We calculated distance to the site's neighbours, change in volume per atom and density of states near the Fermi level for 15 point defects in crystals that contain nitrogen with PBEsol, using VASP, and put the results in the table below.

```
crystal,crystal structure,defect,mean distance to neighbours (Å),change in volume (%),DOS within 0.4 eV of the Fermi level (states/eV per atom)
ZrHf2TiN4,Cmmm,25% O,2.286,0.208,0.37
Ga4PN3,P3m1,"Mg-doped, cell of 32 atoms",2.052,0.319,0.06
Hf4N3,I4/mmm,5% Bi,2.610,2.373,0.44
Ti3Nb2N5,I4/mmm,20% P,2.498,15.002,0.44
TaNbN,P3m1,"Mo-doped, cell of 27 atoms",2.147,-0.432,0.43
ScN,I4/mmm,"12.5% Sr, +1.6% biaxial strain in the (001) plane",2.393,3.270,0.21
Hf3NbN4,Pm-3m,12.5% Se,2.485,8.820,0.40
ZrN,rock salt,"S-doped, cell of 32 atoms",2.465,2.986,0.32
ZrHfCN,R3m,6.25% Pb,2.438,1.042,0.18
Ti4CN3,Pm-3m,"S-doped, cell of 32 atoms",2.294,3.288,0.41
Zr2N,rutile,6.25% Nb,2.193,-1.113,0.49
HfTiN,Cmmm,"Zr-doped, cell of 24 atoms",2.224,0.335,0.48
AlGaAsN,P3m1,12.5% C,1.948,-0.724,0.11
HfNb2CN2,P-3m1,"B-doped, cell of 24 atoms",2.216,0.778,0.35
TiMoN2,P-6m2,"O-doped, cell of 36 atoms",2.179,0.335,0.53
```

Ti3Nb2N5 with 20% P has the largest change in volume per atom here, 15.002 %. At the other end is Zr2N with 6.25% Nb, with -1.113 %. In most cases, a crystal with a larger change in volume per atom also has a larger distance to the site's neighbours.

Mg-doped Ga4PN3 and Zr2N with 6.25% Nb don't follow the trend. The change in volume per atom of Mg-doped Ga4PN3 is 0.319 %, that of Zr2N with 6.25% Nb -1.113 %, yet Mg-doped Ga4PN3 has the smaller distance to the site's neighbours: 2.052 Å against 2.193 Å. S-doped Ti4CN3 and Hf4N3 with 5% Bi don't follow it either: S-doped Ti4CN3 has the larger change in volume per atom, 3.288 % to 2.373 % for Hf4N3 with 5% Bi, but a distance to the site's neighbours of 2.294 Å, which is smaller than the 2.610 Å of Hf4N3 with 5% Bi.